# Point defects in crystals that contain chlorine: maximum gap near the Fermi level and maximum atomic spin moment

The table below lists the maximum gap near the Fermi level and maximum atomic spin moment of 6 point defects in crystals that contain chlorine. All values were calculated with PW91 using GPAW. These calculations start from structures that had been relaxed with PBE, not with the method used for the values themselves.

```
crystal    crystal structure                                               defect  max. gap near the Fermi level (eV)  max. spin moment of an atom (μB)
CsClO4                 F-43m                         Cs vacancy, cell of 23 atoms                                 5.5                               0.1
K3BrCl2                P-6m2  K vacancy (next to 3 Br and 3 Cl), cell of 23 atoms                                 4.7                               0.2
BaClF                 P4/nmm                     H interstitial, cell of 25 atoms                                 2.0                               0.2
Rb3BrCl2               P-6m2                           Se-doped, cell of 24 atoms                                 3.1                               0.4
Zr2BrN2Cl                  –                     V-doped, sheet, cell of 24 atoms                                 1.2                               0.8
FeH4Cl2O2               C2/m                                                25% N                                 0.2                               3.7
```

The maximum gap near the Fermi level and the maximum atomic spin moment tend to move in opposite directions: where the maximum gap near the Fermi level is larger, the maximum atomic spin moment is mostly smaller. Se-doped Rb3BrCl2 and the H interstitial in BaClF are one example that goes against this tendency. Se-doped Rb3BrCl2 has the larger maximum gap near the Fermi level (3.1 eV against 2.0 eV), but its maximum atomic spin moment is larger: 0.4 μB against 0.2 μB. The maximum gap near the Fermi level of the Cs vacancy in CsClO4, 5.5 eV, is the largest in the table, while that of FeH4Cl2O2 with 25% N, 0.2 eV, is the smallest.